Data set on crystals that contain zirconium, with refractive index and maximum zone-centre phonon frequency without LO shift

This entry records refractive index and maximum zone-centre phonon frequency without LO shift of 11 crystals that contain zirconium. The values were calculated with PBE, using VASP.

```
crystal            long-wavelength refractive index  max. phonon at Γ, no LO shift (cm⁻¹)
K2ZrAlBO6 (R3m)                               1.790                                1091.5
BaSrZrSnO6 (I-4)                              2.121                                 738.6
Zr2TiSiO8 (I-4m2)                             2.167                                 918.9
BaSrZr2O6 (Imm2)                              2.178                                 761.2
Zr2HfSiO8 (Cmm2)                              2.193                                 789.8
Zr2SiGeO8 (Cmm2)                              2.195                                 800.3
Ba2ZrTiO6 (Amm2)                              2.253                                 681.4
Zr3HfO8 (P-4m2)                               2.317                                 635.0
ZrO2 (P4_2/nmc)                               2.342                                 621.2
ZrTiO4 (Pc)                                   2.466                                 749.1
Ce2ZrO6 (Immm)                                2.706                                 568.0
```

Of the crystals listed, K2ZrAlBO6 had the highest maximum zone-centre phonon frequency without LO shift, 1091.5 cm⁻¹, and Ce2ZrO6 the lowest maximum zone-centre phonon frequency without LO shift, 568.0 cm⁻¹. Where the refractive index was higher, the maximum zone-centre phonon frequency without LO shift was mostly lower. Against this tendency, Zr2SiGeO8 had a higher refractive index than BaSrZrSnO6 (2.195 and 2.121) but a higher maximum zone-centre phonon frequency without LO shift (800.3 cm⁻¹ and 738.6 cm⁻¹).